Here are calculated values for 10 crystals that contain silicon, covering band gaps, obtained with PBE+D3(BJ) using GPAW 26.7.0. The crystal structures were relaxed beforehand with PBEsol. Unlike the other columns, the mean atomic mass is simply worked out from the formula.

| crystal | band gap (eV) | mean atomic mass (u) |
|---|---|---|
| Ba2Si (Pnma) | 0.0 | 100.92 |
| Sr2Si (Pnma) | 0.3 | 67.78 |
| SiGe4C (Cm) | 0.0 | 55.10 |
| Si2GeC (Pmn2_1) | 0.0 | 35.20 |
| SiGeO4 (P2_1) | 4.2 | 27.45 |
| Si2GeN4 (Cc) | 3.4 | 26.40 |
| Si2GeO6 (C222) | 4.7 | 24.98 |
| SiO2 (I4_1/amd) | 5.9 | 20.03 |
| SiO2 (P6_3/mmc) | 5.4 | 20.03 |
| SiO2 (I-4m2) | 6.7 | 20.03 |

- The mean band gap is 5.4 eV over the 5 crystals that contain oxygen and 0.7 eV over the others.
- The mean atomic mass and the band gap broadly run against each other here: where the first is higher, the second is usually smaller.
- One pair that goes against the trend is Sr2Si and Si2GeC. The mean atomic mass is 67.78 u for Sr2Si and 35.20 u for Si2GeC, while the band gap is 0.3 eV and 0.0 eV, so the band gap of Sr2Si is larger despite its higher mean atomic mass.